Runs with PET-OMAD-S in UPET 0.3.1 give the elastic constant C11, heat capacity at 300 K and lattice parameter a of 9 crystals with the rock-salt structure shown below.

```
crystal  C11 (GPa)  isobaric heat capacity at 300 K (J/(K·mol of atoms))  a (Å)
VC             587                                                  18.0  4.117
MgO            296                                                  19.0  4.218
GaN            367                                                  20.5  4.222
NbC            535                                                  19.3  4.452
ScN            404                                                  18.9  4.466
CaO            218                                                  21.6  4.766
SrO            173                                                  23.0  5.124
BaO            133                                                  24.3  5.510
KCl             41                                                  25.8  6.242
```

Of all entries, KCl has the highest heat capacity at 300 K, 25.8 J/(K·mol of atoms), and VC the lowest, 18.0 J/(K·mol of atoms). Crystals with a higher elastic constant C11 tend to have a lower heat capacity at 300 K. Compare GaN with MgO: the elastic constant C11 of GaN is higher at 367 GPa (against 296 GPa), but its heat capacity at 300 K of 20.5 J/(K·mol of atoms) is higher than the 19.0 J/(K·mol of atoms) of MgO.